Formation energy and density of states near the Fermi level of crystals of space group P4/nmm that contain oxygen

The table lists the formation energy and density of states near the Fermi level of 10 crystals of space group P4/nmm that contain oxygen, calculated with PBEsol in Quantum ESPRESSO 7.5. The mean atomic mass follows directly from the formula and was not calculated.

| crystal | formation energy (eV/atom) | mean atomic mass (u) | DOS within 0.2 eV of the Fermi level (states/eV per atom) |
|---|---|---|---|
| LaNiPO | −2.01 | 61.14 | 0.37 |
| LaMnPO | −1.98 | 60.21 | 0.57 |
| LaCoAsO | −1.90 | 72.19 | 0.34 |
| LaCuPO | −1.83 | 62.36 | 0.39 |
| LaCrAsO | −1.79 | 70.46 | 0.36 |
| ZnGeO2 | −1.08 | 42.50 | 0.15 |
| ZnCdO2 | −0.84 | 52.45 | 0.18 |
| ZnCuO2 | −0.75 | 40.23 | 0.31 |
| NaTlO | −0.63 | 81.12 | 0.31 |
| Sb2PClO | −0.63 | 65.19 | 0.18 |

The highest density of states near the Fermi level belongs to LaMnPO, at 0.57 states/eV per atom. The lowest belongs to ZnGeO2, at 0.15 states/eV per atom. In most cases, the crystal with the higher density of states near the Fermi level has the lower formation energy. This does not hold for NaTlO and ZnGeO2. The density of states near the Fermi level of NaTlO, 0.31 states/eV per atom, exceeds the 0.15 states/eV per atom of ZnGeO2, but the formation energy of NaTlO is higher: −0.63 eV/atom against −1.08 eV/atom.

The calculations say nothing about whether every one of these crystals can be made. Some have only been described on paper.